The volume per atom and net spin moment per atom listed here for 13 crystals of space group Immm are calculated values. We obtained them with PBE in VASP. The column with the mean atomic mass was not calculated. It is simply worked out from the chemical formula.

| crystal | volume per atom (Å³) | mean atomic mass (u) | net moment per atom (μB) |
|---|---|---|---|
| Ba2Mn2BiSb3 | 31.32 | 119.85 | 0.00 |
| TaNbV2O8 | 11.22 | 41.98 | 0.33 |
| La3Ga4Co4 | 19.24 | 84.67 | 0.35 |
| LuGa6Fe6 | 14.08 | 71.41 | 0.83 |
| Mn3Ni4Ge4 | 13.71 | 62.74 | 0.91 |
| Y6GaCo2 | 24.40 | 80.11 | 0.00 |
| Ti9Co4NiGe8 | 14.81 | 59.38 | 0.00 |
| Y3Mn4Si4 | 17.02 | 54.44 | 0.00 |
| Hf3Ni4Si2Ge2 | 14.48 | 88.33 | 0.00 |
| La3Ga9Ni2 | 19.51 | 82.97 | 0.00 |
| V3CrO8 | 9.94 | 27.73 | 0.42 |
| Ca2Ni3O5 | 11.29 | 33.62 | 0.33 |
| YFe10Re2 | 13.12 | 78.44 | 1.46 |

Of the crystals listed, Ba2Mn2BiSb3 has the largest volume per atom (31.32 Å³) and V3CrO8 the smallest (9.94 Å³). As a rule, the volume per atom is larger where the mean atomic mass is higher. This is a tendency, not a strict law. YFe10Re2 and Y3Mn4Si4 go against this tendency. YFe10Re2 has the higher mean atomic mass of the two (78.44 u against 54.44 u), yet its volume per atom (13.12 Å³) is smaller than that of Y3Mn4Si4 (17.02 Å³).